I calculated minimum optical phonon frequency, formation energy and bulk modulus for 7 crystals of space group Pm with MACE-MPA-0, using MACE. The results are collected in the table below.

| crystal | min. optical phonon at Γ (cm⁻¹) | formation energy (eV/atom) | bulk modulus (GPa) |
|---|---|---|---|
| CoPt5Si2Ge | 45 | -0.5139 | 188 |
| V3CoNi3Si | 91 | -0.2574 | 187 |
| Zn3CuO4 | 73 | -1.2850 | 125 |
| CoNi2AgGe4 | 77 | -0.1054 | 105 |
| InCu3Ag2Sn2 | 35 | 0.0734 | 60 |
| Mg8Te3Se2S3 | 39 | -1.1523 | 46 |
| Y2Tl2S3O | 34 | -1.7522 | 31 |

On the whole, a higher minimum optical phonon frequency goes with a higher bulk modulus in this table. CoNi2AgGe4 and CoPt5Si2Ge are an exception. CoNi2AgGe4 has the higher minimum optical phonon frequency (77 cm⁻¹ against 45 cm⁻¹). Yet its bulk modulus is lower, at 105 GPa against 188 GPa.

For the 3 crystals that contain cobalt, the bulk modulus averages 160 GPa. For all other crystals in the table it averages 66 GPa. The largest value of bulk modulus in this set, 188 GPa, is that of CoPt5Si2Ge. The smallest, 31 GPa, is that of Y2Tl2S3O.